### Table of mean nearest-neighbour distance and density for crystals that contain copper

In this exercise we work with 14 crystals that contain copper, whose mean nearest-neighbour distance and density were computed at the MACE-MPA-0 level in MACE 0.3.16. Mean atomic masses need no calculation of this kind, since they follow from the formula.

| crystal | structure | mean nearest-neighbour distance (Å) | mean atomic mass (u) | density (g/cm³) |
|---|---|---|---|---|
| CuAu3Sn4 | Pmma | 2.7918 | 141.16 | 10.255 |
| BaCuTe2 | P4/nmm | 2.8678 | 114.02 | 5.949 |
| Ni3CuBi2 | P-6m2 | 2.6582 | 109.60 | 11.088 |
| Ni2Cu3AgSn2 | Amm2 | 2.6322 | 81.66 | 9.206 |
| LaYCu2Te2O2 | P4mm | 2.4869 | 80.26 | 6.749 |
| SrNiCuAs2 | I-4m2 | 2.5952 | 71.94 | 6.450 |
| CoCu3Ag | Imm2 | 2.5438 | 71.49 | 9.079 |
| Ti2CuAg | P4mm | 2.7032 | 66.79 | 6.955 |
| Al5Ni2Cu2Ir | Cm | 2.4634 | 57.16 | 6.761 |
| Al3CuAg | R3m | 2.6898 | 50.47 | 5.328 |
| GdY3Cu2O8 | Amm2 | 2.1284 | 48.50 | 6.286 |
| Al7Co2Ni2Cu4 | P3m1 | 2.4290 | 45.22 | 5.324 |
| Al2NiCu | Heusler | 2.5291 | 44.05 | 5.874 |
| NaLiCu2O2 | Immm | 1.9544 | 31.50 | 3.716 |

At the top of the range stands Ni3CuBi2, with a density of 11.088 g/cm³. At the bottom stands NaLiCu2O2, with 3.716 g/cm³. If the rows are compared pairwise, the one with the higher mean atomic mass usually also has the higher density.

Against the tendency, BaCuTe2 combines a higher mean atomic mass than CoCu3Ag (114.02 u against 71.49 u) with a density that is lower (5.949 g/cm³ against 9.079 g/cm³). Comparing BaCuTe2 with CoCu3Ag, we see that BaCuTe2 has the heavier atoms and yet the lower density. This follows from the room they take up, 31.82 Å³ per atom against 13.08 Å³, because density is mean atomic mass over volume per atom. The 3 crystals that contain oxygen have a mean density of 5.584 g/cm³. The others average 7.479 g/cm³.